### Fermi velocity, density, density of states near the Fermi level and lattice parameter a for a set of crystals of the CsCl type that contain silicon

Below are the Fermi velocity, density, density of states near the Fermi level and lattice parameter a of 8 crystals of the CsCl type that contain silicon. All values were calculated with PBE, using Quantum ESPRESSO 7.5.

```
crystal,mean Fermi velocity (×10⁵ m/s),density (g/cm³),DOS within 0.2 eV of the Fermi level (states/eV per atom),a (Å)
CrSi,3.22,5.53,1.1,2.89
InSi,12.98,5.56,0.5,3.49
NiSi,6.86,6.31,0.3,2.84
MnSi,3.92,6.31,1.0,2.80
SiPb,11.96,8.13,0.6,3.64
WSi,4.55,12.32,1.1,3.06
PtSi,9.19,12.72,0.4,3.08
IrSi,3.30,13.50,1.2,3.00
```

Highest value of lattice parameter a: SiPb, 3.64 Å. Lowest value: MnSi, 2.80 Å. In most cases, a crystal whose lattice parameter a is larger also has a higher Fermi velocity. An exception: CrSi, with a larger lattice parameter a than MnSi (2.89 Å against 2.80 Å), has a Fermi velocity of 3.22 ×10⁵ m/s, which is lower than the 3.92 ×10⁵ m/s of MnSi. Compare WSi and PtSi: lattice parameter a 3.06 Å and 3.08 Å, Fermi velocity 4.55 ×10⁵ m/s and 9.19 ×10⁵ m/s. The first pair is close, the second is not.